# Calculated band gap and formation energy of crystals of space group Pm

Calculations with rev-vdW-DF2 in Quantum ESPRESSO 7.5 gave the band gap and formation energy shown here. The set covers 9 crystals of space group Pm. Mean atomic mass is a property of the formula, not an output of the calculations.

| crystal | band gap (eV) | formation energy (eV/atom) | mean atomic mass (u) |
|---|---|---|---|
| Zr4Te5SeS2 | 0.000 | −1.028 | 95.50 |
| VMoSn2Se8 | 0.000 | −0.448 | 84.67 |
| Ta3WTe7Se | 0.000 | −0.274 | 141.57 |
| WMo3Te7Se | 0.000 | −0.202 | 120.32 |
| BiSb3Se2S4 | 0.160 | −0.350 | 86.04 |
| MgGeTe3 | 0.256 | −0.285 | 95.95 |
| Ge3PbSe4 | 0.647 | −0.307 | 92.62 |
| W4Te5Se3 | 0.735 | −0.195 | 134.19 |
| Zn5Sn3TeSe7 | 1.246 | −0.397 | 85.21 |

The formation energy spans from −1.028 eV/atom for Zr4Te5SeS2 to −0.195 eV/atom for W4Te5Se3. A higher mean atomic mass usually goes with a higher formation energy in this table. Compare Zr4Te5SeS2 and BiSb3Se2S4. Zr4Te5SeS2 has the higher mean atomic mass, 95.50 u against 86.04 u. Its formation energy, −1.028 eV/atom, is still lower than the −0.350 eV/atom of BiSb3Se2S4. The mean atomic mass hardly separates Zr4Te5SeS2 (95.50 u) from MgGeTe3 (95.95 u). The formation energy does, at −1.028 eV/atom and −0.285 eV/atom.